## Crystals that contain lanthanum: band gap and formation energy

The table lists the band gap and formation energy of 12 crystals that contain lanthanum. The values were calculated with HSE06 in the unnamed plane-wave code.

\begin{tabular}{lrrr}
\hline
crystal & structure & band gap (eV) & formation energy (eV/atom) \\
\hline
LaLuO3 & Pnma & 6.36 & -3.6066 \\
LaTaO4 & Cmc2\_1 & 5.05 & -3.3567 \\
LaNbO4 & C2/c & 5.49 & -3.2722 \\
Ba2LaTaO6 & Fm-3m & 4.99 & -3.1681 \\
LaVO4 & I4\_1/a & 4.79 & -3.1250 \\
La2ScInO6 & R-3 & 6.01 & -3.1110 \\
La2CdSiO6 & R-3 & 5.51 & -2.8311 \\
La2SeNF & C2/m & 3.02 & -2.5907 \\
La2TaN3O & Immm & 1.26 & -1.8637 \\
LaNbS4 & C2/c & 1.16 & -1.5332 \\
La3InO & Pm-3m & 0.00 & -1.5237 \\
La3MgO & Pm-3m & 0.00 & -1.2393 \\
\hline
\end{tabular}

The formation energy ranges from -3.6066 eV/atom for LaLuO3 to -1.2393 eV/atom for La3MgO. The band gap and the formation energy tend to move in opposite directions. A larger band gap usually goes with a lower formation energy. La2ScInO6 and LaTaO4 are an exception. La2ScInO6 has the larger band gap (6.01 eV against 5.05 eV). Yet its formation energy is higher, at -3.1110 eV/atom against -3.3567 eV/atom. La2CdSiO6 is another exception. Its band gap of 5.51 eV is larger than that of Ba2LaTaO6 (4.99 eV), yet its formation energy of -2.8311 eV/atom is higher than the -3.1681 eV/atom of Ba2LaTaO6.